The band gaps of crystals of three elements

Using r2SCAN in VASP 6.6.1, we calculated the band gaps of 8 crystals of three elements, and the results are collected in the table below. Before any of these values were calculated, the structures were relaxed using PBEsol. Unlike the other columns, the mean atomic mass was not calculated but simply read off the chemical formula.

| crystal | band gap (eV) | mean atomic mass (u) |
|---|---|---|
| AuAsO2 (R-3m) | 0.4 | 76 |
| SnPbSe2 (P4/mmm) | 0.0 | 121 |
| Zn2SiO4 (I-42d) | 3.4 | 32 |
| TiGe2O6 (C222) | 4.7 | 32 |
| BaLiBi (P-6m2) | 0.7 | 118 |
| Hf2GaRh (Pmmm) | 0.0 | 132 |
| Zn5SeS4 (R3m) | 2.2 | 53 |
| Nb2CN (Cmmm) | 0.0 | 53 |

Among the 3 crystals that contain oxygen, the mean band gap comes to 2.8 eV, whereas the other crystals average 0.6 eV. Where the mean atomic mass is higher, the band gap is usually smaller. The comparison of BaLiBi with Nb2CN goes against the trend. With 118 u to 53 u, BaLiBi has the higher mean atomic mass, but with 0.7 eV to 0.0 eV, its band gap is the larger of the two.